# Calculated lattice parameter a and density for crystals of space group P4/mmm that contain hydrogen

The table lists lattice parameter a and density for 9 crystals of space group P4/mmm that contain hydrogen, calculated with PET-OMAD-S in UPET 0.3.1. The mean atomic mass is not a result of the calculations, but follows directly from the chemical formula.

```
crystal  mean atomic mass (u)  a (Å)  density (g/cm³)
CdPbH4                  53.94  3.653              7.4
ZnCuH2                  32.74  3.605              6.7
Zn2AsH                  51.67  3.945              6.2
MgNiH2                  21.25  3.255              4.2
Sr2AsH                  62.79  5.035              4.1
LiZnH2                  18.58  3.577              3.4
SiH2Se                  27.27  3.354              3.4
Mg2AsH                  31.13  4.206              3.2
RbNaH2                  27.62  3.893              2.2
```

As a rule, though not without exceptions, the mean atomic mass is higher for crystals whose lattice parameter a is larger. A departure from this pattern is seen for Mg2AsH and CdPbH4. Their lattice parameters a are 4.206 Å and 3.653 Å, so Mg2AsH has the larger lattice parameter a, but the mean atomic masses are 31.13 u and 53.94 u, so the mean atomic mass of Mg2AsH is lower. With lattice parameters a of 3.945 Å and 3.893 Å, Zn2AsH and RbNaH2 are almost alike in this respect, but the mean atomic mass is 51.67 u for Zn2AsH and 27.62 u for RbNaH2. Of all the entries, Sr2AsH reaches the largest lattice parameter a and MgNiH2 the smallest, with 5.035 Å and 3.255 Å respectively. Averaged over the 3 crystals that contain arsenic, the lattice parameter a is 4.395 Å, while the remaining crystals average 3.556 Å.